Computed outward shift of the neighbours and maximum shift of a host atom across point defects in crystals that contain arsenic

For 21 point defects in crystals that contain arsenic, outward shift of the neighbours and maximum shift of a host atom were computed with GPAW at the LDA level and are collected below.

| crystal | crystal structure | defect | mean outward shift of neighbours (Å) | max. shift of a host atom (Å) |
|---|---|---|---|---|
| AlGa4As5 | Cm | Ga-on-As antisite (site 1 of 5), cell of 30 atoms | -0.015 | 0.043 |
| GaAlAs2 | Cm | Ga-on-As antisite (site 2 of 4), cell of 32 atoms | 0.021 | 0.072 |
| GaBSbAs | R3m | As-on-Sb antisite, cell of 28 atoms | -0.125 | 0.126 |
| Al2Ga2InAs5 | Imm2 | In-on-As antisite (next to 2 Ga and 2 In), cell of 30 atoms | 0.093 | 0.173 |
| In6As5P | C222 | P-on-In antisite (next to 3 As and 1 P), cell of 24 atoms | -0.138 | 0.192 |
| Al2AsP | P-4m2 | P vacancy, cell of 63 atoms | -0.188 | 0.206 |
| K5AuAsP | P6_3mc | Au vacancy, cell of 31 atoms | -0.210 | 0.211 |
| AlBAs2 | R3m | As-on-Al antisite, cell of 28 atoms | 0.110 | 0.226 |
| ZnSiAsP | R3m | As-on-Zn antisite, cell of 28 atoms | 0.111 | 0.248 |
| In2AsP | P-4m2 | P vacancy, cell of 31 atoms | -0.284 | 0.305 |
| AlAs | wurtzite | Al vacancy, cell of 47 atoms | -0.272 | 0.306 |
| Ga2InAs3 | Cm | Ga vacancy (site 2 of 4), cell of 23 atoms | -0.269 | 0.373 |
| Al3Ga4As7 | Cm | Al vacancy (site 1 of 3), cell of 27 atoms | -0.296 | 0.389 |
| As2Se3 | – | As vacancy (3-fold site), sheet, cell of 29 atoms | 0.162 | 0.392 |
| GaIn3As4 | P-43m | In vacancy, cell of 31 atoms | -0.389 | 0.404 |
| Ga5In3As8 | Amm2 | Ga vacancy (site 1 of 3), cell of 31 atoms | -0.314 | 0.415 |
| Al6As5P | Cm | As vacancy (site 1 of 5), cell of 23 atoms | -0.164 | 0.449 |
| AlGaIn4As6 | Cm | In vacancy (site 3 of 4), cell of 23 atoms | -0.301 | 0.500 |
| Al2GaAs3 | P3m1 | As vacancy (next to 3 Al and 1 Ga), cell of 23 atoms | -0.215 | 0.639 |
| Si3As4 | P-43m | Si vacancy, cell of 27 atoms | -0.630 | 0.822 |
| Al2InAs3 | P3m1 | Al vacancy (site 2 of 2), cell of 23 atoms | -0.542 | 2.047 |

A larger outward shift of the neighbours mostly goes with a smaller maximum shift of a host atom, though not in every case. For the As vacancy in As2Se3 and the P vacancy in Al2AsP, the trend is reversed: 0.162 Å against -0.188 Å in outward shift of the neighbours, but 0.392 Å against 0.206 Å in maximum shift of a host atom, so the maximum shift of a host atom of the As vacancy in As2Se3 is larger. An additional deviation involves the As vacancy in Al6As5P and the P vacancy in In2AsP. Despite a larger outward shift of the neighbours of -0.164 Å against -0.284 Å for the P vacancy in In2AsP, the As vacancy in Al6As5P has a maximum shift of a host atom of 0.449 Å, which is larger than the value of 0.305 Å for the P vacancy in In2AsP. The largest maximum shift of a host atom in the table belongs to the Al vacancy in Al2InAs3 (2.047 Å), the smallest to the Ga-on-As antisite in AlGa4As5 (0.043 Å).